**Single layers compared by mean nearest-neighbour distance, ionisation energy and effective hole mass**

The mean nearest-neighbour distance, ionisation energy and effective hole mass listed here for 10 single layers are calculated values (vdW-DF-cx, SIESTA).

```
crystal  mean nearest-neighbour distance (Å)  ionisation energy (eV)  hole mass (mₑ)
YCl3                                   2.636                   8.300             2.8
CdCl2                                  2.649                   7.917             1.1
ZrNCl                                  2.335                   6.702             2.4
ZrSn2S6                                2.585                   6.655             0.3
ZrHf2S6                                2.543                   6.410             0.2
BN                                     1.458                   6.007             0.6
TlF                                    2.485                   5.602             1.0
MoTe2                                  2.744                   4.976             0.7
InF                                    2.366                   4.867             1.0
CsF                                    2.856                   4.841             1.4
```

Here the mean nearest-neighbour distance gives no clear indication of the effective hole mass. Although YCl3 and CdCl2 almost match in mean nearest-neighbour distance, at 2.636 Å and 2.649 Å, their effective hole masses differ clearly, at 2.8 mₑ and 1.1 mₑ. No crystal in the table exceeds CsF in mean nearest-neighbour distance (2.856 Å), and none falls below BN (1.458 Å).